## The densities of states near the Fermi level of crystals of two elements

We consider here 11 crystals of two elements, whose densities of states near the Fermi level were computed with LDA in SIESTA and are listed in the table that follows. The crystal structures had previously been relaxed with PBEsol. It should be borne in mind that the mean atomic mass follows from the formula rather than from the calculations.

| crystal | DOS within 0.2 eV of the Fermi level (states/eV per atom) | mean atomic mass (u) |
|---|---|---|
| CuRh2 (I4/mcm) | 2.2 | 89.8 |
| ScN (rock salt) | 0.0 | 29.5 |
| Ta2Co (I4/mcm) | 0.8 | 140.3 |
| NbH (I4/mmm) | 0.5 | 47.0 |
| VNi2 (Immm) | 0.8 | 56.1 |
| TaPd3 (I4/mmm) | 0.4 | 125.1 |
| Ni7Pd (P2/m) | 1.7 | 64.7 |
| TiW2 (CdI2 type) | 1.0 | 138.5 |
| HfNi (Cmcm) | 0.6 | 118.6 |
| InAu2 (P6_3/mmc) | 0.2 | 169.6 |
| FeNi (WC type) | 1.0 | 57.3 |

One looks in vain here for a systematic link between the mean atomic mass and the density of states near the Fermi level. Of the crystals in the table, CuRh2 has the highest density of states near the Fermi level, at 2.2 states/eV per atom, and ScN the lowest, at 0.0 states/eV per atom.